**Crystals that contain lithium and their calculated density of states near the Fermi level and mean nearest-neighbour distance**

For 17 crystals that contain lithium, I computed the density of states near the Fermi level and mean nearest-neighbour distance with GPAW 26.7.0 at the WC level, and the results are collected in the following table.

| crystal | structure | DOS within 0.2 eV of the Fermi level (states/eV per atom) | mean nearest-neighbour distance (Å) |
|---|---|---|---|
| LiAg2Sb | Heusler | 0.12 | 2.88 |
| LiInO | P4/mmm | 0.16 | 2.16 |
| LiAl2Pd | Heusler | 0.23 | 2.63 |
| LiAl2Pt | Heusler | 0.24 | 2.63 |
| LiAu | CsCl type | 0.24 | 2.67 |
| LiAl2Ni | Heusler | 0.25 | 2.53 |
| LiAs | P4/mmm | 0.25 | 2.82 |
| LiMg2Hg | Heusler | 0.25 | 2.92 |
| LiMg2Zn | Heusler | 0.26 | 2.85 |
| LiInAg2 | Heusler | 0.27 | 2.82 |
| LiMg2Tl | Heusler | 0.28 | 2.99 |
| LiSb | P4/mmm | 0.29 | 3.09 |
| LiZn | CsCl type | 0.31 | 2.64 |
| Li2CuBi | Heusler | 0.34 | 2.79 |
| LiAl2Rh | Heusler | 0.37 | 2.60 |
| LiGa2Rh | Heusler | 0.39 | 2.61 |
| LiSc2Rh | Heusler | 0.63 | 2.81 |

Across this set, the mean nearest-neighbour distance gives no reliable indication of the density of states near the Fermi level. The mean nearest-neighbour distance does not separate LiAs and LiSc2Rh (2.82 Å against 2.81 Å), but the density of states near the Fermi level does, at 0.25 states/eV per atom and 0.63 states/eV per atom.